Crystals of space group Pnma: calculated band gaps

Calculated values only: band gaps of 6 crystals of space group Pnma, obtained with SIESTA at the optB88-vdW level. The crystal structures were relaxed beforehand with r2SCAN. The column for mean atomic mass is taken from the formula of each crystal.

```
crystal,mean atomic mass (u),band gap (eV)
ScGaO3,32.5,4.323
BaSi2,64.5,0.817
LiV2O5,23.6,0.229
BaPb2,183.9,0.000
PtSi,111.6,0.000
PdGe,89.5,0.000
```

A higher mean atomic mass tends to come with a smaller band gap in this set. Compare ScGaO3 with LiV2O5. The mean atomic mass of ScGaO3 is 32.5 u, that of LiV2O5 23.6 u, and yet the band gap of ScGaO3 (4.323 eV) is larger than that of LiV2O5 (0.229 eV).